Table of films that contain magnesium with ionisation energy, minimum direct gap and surface energy

10 films that contain magnesium, each with its ionisation energy, minimum direct gap and surface energy. The numbers come from my PBEsol calculations in the unnamed plane-wave code.

| crystal | crystal structure | film | ionisation energy (eV) | minimum direct gap (eV) | surface energy (J/m²) |
|---|---|---|---|---|---|
| MgGeO3(10-11) | R-3 | 16.4 Å | 5.9 | 2.54 | 1.70 |
| MgZn2Te3(100) | Imm2 | 6.5 Å | 5.4 | 2.03 | 0.35 |
| CaMg2Sb2(10-11) | P-3m1 | 14.2 Å | 4.9 | 1.00 | 0.81 |
| Mg2V2O7(110) | C2/m | 10.1 Å | 7.5 | 2.83 | 0.62 |
| MgCdS2(11-20) | P3m1 | 10.2 Å | 6.3 | 2.35 | 0.50 |
| MgCN2(11-20) | P6_3/mmc | 8.1 Å | 5.2 | 3.16 | 0.79 |
| Sr2MgSb2(100) | Cmc2_1 | 9.5 Å | 3.7 | 0.63 | 0.80 |
| Mg2BrCl3(11-20) | P-6m2 | 4.3 Å | 7.0 | 3.66 | 0.07 |
| MgZn2CdS4(11-20) | P3m1 | 5.9 Å | 6.1 | 2.54 | 0.50 |
| Sr2MgB2S6(100) | C2/m | 14.5 Å | 4.4 | 1.46 | 0.50 |

Mg2BrCl3(11-20) has the largest minimum direct gap in the table, 3.66 eV. Sr2MgSb2(100) has the smallest, 0.63 eV. Where the ionisation energy is higher, the minimum direct gap is mostly larger as well. One exception: MgCdS2(11-20) has a higher ionisation energy than MgCN2(11-20), 6.3 eV against 5.2 eV, but its minimum direct gap is smaller, 2.35 eV against 3.16 eV.